Calculations with r2SCAN, performed in the unnamed plane-wave code, yield the band gap and maximum zone-centre phonon frequency without LO shift of the 13 crystals of space group I4_1/amd listed below.

```
crystal   band gap (eV)  max. phonon at Γ, no LO shift (cm⁻¹)
LuPO4               6.9                                1068.5
YPO4                6.6                                1058.0
ZrSiO4              5.2                                1011.6
MgWO4               5.0                                 998.0
BiVO4               2.9                                 876.8
LiInO2              2.6                                 562.4
ZnCu2O4             0.7                                 696.3
CaHfN2              0.5                                 562.8
Co3Ni2Pt            0.0                                 273.7
HfTiC2              0.0                                 634.8
Ti2N                0.0                                 633.6
ZrTiC2              0.0                                 614.4
Sn                  0.0                                 126.4
```

A larger band gap goes, as a rule, with a higher maximum zone-centre phonon frequency without LO shift. The tendency does not hold for LiInO2 and HfTiC2. With a band gap of 2.6 eV, LiInO2 exceeds HfTiC2 (0.0 eV), but the maximum zone-centre phonon frequency without LO shift of LiInO2, 562.4 cm⁻¹, is lower than that of HfTiC2, 634.8 cm⁻¹. The tendency is also violated by CaHfN2 relative to Ti2N. With 0.5 eV, the band gap of CaHfN2 is larger than the 0.0 eV of Ti2N, whereas the maximum zone-centre phonon frequency without LO shift of CaHfN2 is lower, at 562.8 cm⁻¹ against 633.6 cm⁻¹. Averaged over the 7 crystals that contain oxygen, the band gap is 4.3 eV, compared with 0.1 eV for the others.